For 9 crystals of space group P222_1, the formation energy, volume per atom and band gap were calculated with PBEsol using Quantum ESPRESSO, and the results are given in the following table. The mean atomic mass given in the table was not a result of the calculations but followed from the chemical formula.

\begin{tabular}{lrrrr}
\hline
crystal & formation energy (eV/atom) & mean atomic mass (u) & volume per atom (Å³) & band gap (eV) \\
\hline
MgZnCd2Te4 & -0.4801 & 103.11 & 32.36 & 1.1 \\
MgZnCd2Se4 & -0.7407 & 78.80 & 26.07 & 1.1 \\
InTlCu2Se4 & -0.3025 & 95.27 & 24.53 & 0.0 \\
AlGaSbP & -0.2366 & 62.36 & 24.26 & 0.3 \\
AlGaSbN & -0.1257 & 58.12 & 18.23 & 0.0 \\
GaC2N & 0.6302 & 26.94 & 8.21 & 0.6 \\
AlC2N & 0.3736 & 16.25 & 8.06 & 0.5 \\
PC2N & 0.8083 & 17.25 & 7.52 & 0.0 \\
BC2N & -0.2527 & 12.21 & 5.83 & 2.0 \\
\hline
\end{tabular}

Crystals with a larger volume per atom tended to have a higher mean atomic mass as well. This tendency did not hold for MgZnCd2Se4 and InTlCu2Se4. Although MgZnCd2Se4 had the larger volume per atom (26.07 Å³ against 24.53 Å³), its mean atomic mass of 78.80 u was lower than the 95.27 u of InTlCu2Se4. The volume per atom ranged from 5.83 Å³ for BC2N to 32.36 Å³ for MgZnCd2Te4.

As is usual for PBEsol, the calculated band gaps were expected to be smaller than measured values.